The following table contains the band gap and volume per atom of 9 crystals that contain oxygen. None of the values are measured. They were obtained from calculations with r2SCAN in VASP.

| crystal | band gap (eV) | volume per atom (Å³) |
|---|---|---|
| K3NaSe2O6 (P-3) | 4.8 | 17.099 |
| Ba3SrSn2O8 (Cm) | 3.4 | 16.098 |
| Ba2CaWO6 (Fm-3m) | 3.2 | 14.934 |
| SrZrTiPbO6 (Pmm2) | 2.8 | 13.505 |
| CaCO3 (Pnma) | 5.4 | 12.488 |
| BaHfFe2O6 (R32) | 0.2 | 12.069 |
| MgRh2O4 (spinel) | 1.6 | 11.169 |
| TaAlO4 (Cmmm) | 2.3 | 10.331 |
| SrNbAl2O6 (I-42m) | 0.0 | 9.989 |

Among the crystals in the table, CaCO3 has the largest band gap, at 5.4 eV, and SrNbAl2O6 the smallest, at 0.0 eV. The volume per atom and the band gap tend to rise together: most crystals with a larger volume per atom also have a larger band gap. A case that does not fit is that of Ba3SrSn2O8 and CaCO3. The volume per atom is 16.098 Å³ for Ba3SrSn2O8 and 12.488 Å³ for CaCO3, and the band gap is 3.4 eV and 5.4 eV, so the crystal with the larger volume per atom here has the smaller band gap. Likewise, BaHfFe2O6 has a larger volume per atom than TaAlO4 (12.069 Å³ and 10.331 Å³, respectively), and yet its band gap is smaller, with 0.2 eV compared with 2.3 eV.